The following table contains defect formation energy, maximum shift of a host atom, density of states near the Fermi level and outward shift of the neighbours for 19 point defects in crystals that contain titanium. The values were calculated with the unnamed code at the PBEsol level.

<table>
<tr><th>crystal</th><th>crystal structure</th><th>defect</th><th>defect formation energy (eV)</th><th>max. shift of a host atom (Å)</th><th>DOS within 0.4 eV of the Fermi level (states/eV per atom)</th><th>mean outward shift of neighbours (Å)</th></tr>
<tr><td>HfTi2WO8</td><td>Cmm2</td><td>Ti vacancy (site 2 of 2), cell of 23 atoms</td><td>3.65</td><td>0.25</td><td>0.000</td><td>0.158</td></tr>
<tr><td>HfTi2CN2</td><td>Imm2</td><td>Ti vacancy (site 2 of 2), cell of 29 atoms</td><td>4.78</td><td>0.14</td><td>0.269</td><td>0.106</td></tr>
<tr><td>HfTi3CN3</td><td>R3m</td><td>Hf vacancy, +4.5% biaxial strain in the (0001) plane, cell of 31 atoms</td><td>3.86</td><td>0.10</td><td>0.319</td><td>0.099</td></tr>
<tr><td>Ti3NbCN3</td><td>R3m</td><td>Ti vacancy (site 3 of 3), cell of 31 atoms</td><td>4.19</td><td>0.11</td><td>0.341</td><td>0.079</td></tr>
<tr><td>Ti3CN2</td><td>C2/m</td><td>Ti vacancy (site 2 of 4), cell of 35 atoms</td><td>5.20</td><td>0.12</td><td>0.286</td><td>0.071</td></tr>
<tr><td>HfTiSi3Ge</td><td>C2</td><td>Hf-on-Ge antisite, cell of 36 atoms</td><td>1.26</td><td>0.15</td><td>0.390</td><td>0.057</td></tr>
<tr><td>Zr3Ti4N7</td><td>C2/m</td><td>N vacancy (site 4 of 4), cell of 41 atoms</td><td>3.11</td><td>0.10</td><td>0.405</td><td>0.055</td></tr>
<tr><td>HfTiGa4</td><td>I-4m2</td><td>Hf-on-Ga antisite (next to 6 Ga, 2 Hf and 4 Ti), cell of 24 atoms</td><td>1.06</td><td>0.07</td><td>0.452</td><td>0.023</td></tr>
<tr><td>ZrHfTi2N4</td><td>Pmmm</td><td>Hf vacancy, cell of 31 atoms</td><td>4.03</td><td>0.12</td><td>0.387</td><td>0.018</td></tr>
<tr><td>ZrHfTi2Si8</td><td>Cm</td><td>Ti-on-Si antisite (site 2 of 6), cell of 24 atoms</td><td>0.05</td><td>0.21</td><td>0.319</td><td>0.013</td></tr>
<tr><td>Ti2Al2NiCu2Ir</td><td>P-4m2</td><td>Ni-on-Cu antisite (site 2 of 2), cell of 32 atoms</td><td>-0.49</td><td>0.04</td><td>0.591</td><td>-0.013</td></tr>
<tr><td>TiBe3</td><td>R-3m</td><td>Be vacancy (site 2 of 3), cell of 35 atoms</td><td>1.51</td><td>0.14</td><td>0.556</td><td>-0.022</td></tr>
<tr><td>ZrTiSi4</td><td>Amm2</td><td>Si vacancy (site 4 of 4), cell of 53 atoms</td><td>1.69</td><td>0.09</td><td>0.277</td><td>-0.029</td></tr>
<tr><td>TiAl2NiCu4</td><td>Pmmm</td><td>Ni-on-Al antisite (next to 2 Al, 8 Cu and 2 Ti), cell of 32 atoms</td><td>-0.06</td><td>0.12</td><td>0.623</td><td>-0.041</td></tr>
<tr><td>HfTi4N5</td><td>R-3m</td><td>Ti-on-Hf antisite, cell of 40 atoms</td><td>-0.28</td><td>0.04</td><td>0.396</td><td>-0.043</td></tr>
<tr><td>Ti2SiGe</td><td>P2_1/m</td><td>Ti vacancy (site 2 of 4), cell of 31 atoms</td><td>3.24</td><td>0.15</td><td>0.511</td><td>-0.069</td></tr>
<tr><td>TiAl5Co</td><td>P4/mmm</td><td>Co-on-Al antisite (11-fold site), cell of 28 atoms</td><td>0.46</td><td>0.33</td><td>0.475</td><td>-0.084</td></tr>
<tr><td>HfTiIr2Si4</td><td>Pm</td><td>Si vacancy (site 4 of 4), cell of 31 atoms</td><td>0.42</td><td>0.68</td><td>0.543</td><td>-0.087</td></tr>
<tr><td>Hf2Ti5IrSi8</td><td>Pm</td><td>Ti vacancy (site 3 of 5), cell of 31 atoms</td><td>2.91</td><td>0.23</td><td>0.466</td><td>-0.118</td></tr>
</table>

Where the density of states near the Fermi level is higher, the outward shift of the neighbours is, as a rule, smaller. An exception is formed by the Hf-on-Ge antisite in HfTiSi3Ge and the Si vacancy in ZrTiSi4: the density of states near the Fermi level of the Hf-on-Ge antisite in HfTiSi3Ge (0.390 states/eV per atom) is higher than that of the Si vacancy in ZrTiSi4 (0.277 states/eV per atom), yet its outward shift of the neighbours (0.057 Å) is larger than that of the Si vacancy in ZrTiSi4 (-0.029 Å). The Ni-on-Cu antisite in Ti2Al2NiCu2Ir and the Ti vacancy in Hf2Ti5IrSi8 also depart from the tendency. Although a higher density of states near the Fermi level is found for the Ni-on-Cu antisite in Ti2Al2NiCu2Ir (0.591 states/eV per atom against 0.466 states/eV per atom), its outward shift of the neighbours is larger, with -0.013 Å against -0.118 Å for the Ti vacancy in Hf2Ti5IrSi8. The density of states near the Fermi level ranges from 0.000 states/eV per atom for the Ti vacancy in HfTi2WO8 to 0.623 states/eV per atom for the Ni-on-Al antisite in TiAl2NiCu4. The energies listed are for neutral defects, the atoms being exchanged with the pure elements.